**Results for crystals that contain zinc: Young's modulus, density and longitudinal speed of sound**

The table below covers 7 crystals that contain zinc. Its columns give the Young's modulus, density and longitudinal speed of sound. None of these values was measured. They come from PET-OMAD-S calculations in UPET.

| crystal | structure | Young's modulus (GPa) | density (g/cm³) | longitudinal speed of sound (km/s) |
|---|---|---|---|---|
| ZnHgSnSe3S | P1 | 43.2 | 6.0 | 2.96 |
| Zn3CdTe2Se2 | Cmm2 | 56.4 | 5.6 | 3.78 |
| MgZnSn | half-Heusler | 57.6 | 5.4 | 3.93 |
| Mg3ZnTeSe3 | Imma | 86.1 | 4.9 | 4.61 |
| Zn4TeS3 | P-43m | 76.1 | 4.7 | 4.72 |
| Ti2Zn3Rh3 | Fmmm | 149.0 | 9.0 | 5.23 |
| ZnBe3Se4 | P-43m | 109.0 | 4.7 | 5.29 |

Of all crystals here, ZnBe3Se4 has the highest longitudinal speed of sound: 5.29 km/s. ZnHgSnSe3S has the lowest longitudinal speed of sound: 2.96 km/s. In most cases a higher longitudinal speed of sound goes with a higher Young's modulus. Take Zn4TeS3 and Mg3ZnTeSe3. The longitudinal speed of sound of Zn4TeS3 is higher, 4.72 km/s against 4.61 km/s. But its Young's modulus is lower, 76.1 GPa against 86.1 GPa.